The table below lists electron affinity, ionisation energy and band gap for 13 films that contain zirconium, all calculated with PBEsol in Quantum ESPRESSO 7.5. The structures used here were relaxed with PBE first.

```
crystal          crystal structure                     film  electron affinity (eV)  ionisation energy (eV)  band gap (eV)
ZrGeSeO3(001)                    –  11 Å, Se at the surface                    4.62                     4.9           0.25
ZrSiC2(11-20)                  R3m                    9.9 Å                    2.91                     3.7           0.75
Zr2WO6(010)                      –    8 Å, W at the surface                    4.13                     5.6           1.43
Zr2SnO6(010)                     –   8 Å, Sn at the surface                    4.24                     5.9           1.66
ZrHfSeO3(010)                    –  10 Å, Se at the surface                    4.59                     6.5           1.89
Zr2Ti2SeO7(100)                  –   8 Å, Se at the surface                    4.55                     7.0           2.47
Zr2Ti2SO7(100)                   –    8 Å, S at the surface                    4.59                     7.3           2.72
ZrO2(001)                 I4_1/amd                   10.8 Å                    2.88                     6.0           3.11
Sr2ZrHfO6(001)              P2_1/c                    5.9 Å                    1.84                     5.0           3.20
ZrHfTi2O8(100)               I-4m2                    3.4 Å                    3.80                     7.1           3.27
SrZrO3(100)                   Pnma                   11.8 Å                    2.26                     5.8           3.58
ZrGeO4(001)                      –   11 Å, O at the surface                    3.94                     7.5           3.60
ZrHfO4(010)                 P2_1/c                    9.8 Å                    3.67                     7.7           3.99
```

The band gap of ZrHfO4(010) is largest in the table at 3.99 eV, while that of ZrGeSeO3(001) is smallest at 0.25 eV. On the whole, crystals with a larger band gap also have a higher ionisation energy, though not every pair follows this. Not every pair follows it. For Sr2ZrHfO6(001) the band gap is 3.20 eV and for ZrHfSeO3(010) it is 1.89 eV, but the ionisation energy of Sr2ZrHfO6(001) (5.0 eV) is lower than that of ZrHfSeO3(010) (6.5 eV). A close match in band gap doesn't mean a close ionisation energy. Compare SrZrO3(100) (3.58 eV, 5.8 eV) with ZrGeO4(001) (3.60 eV, 7.5 eV).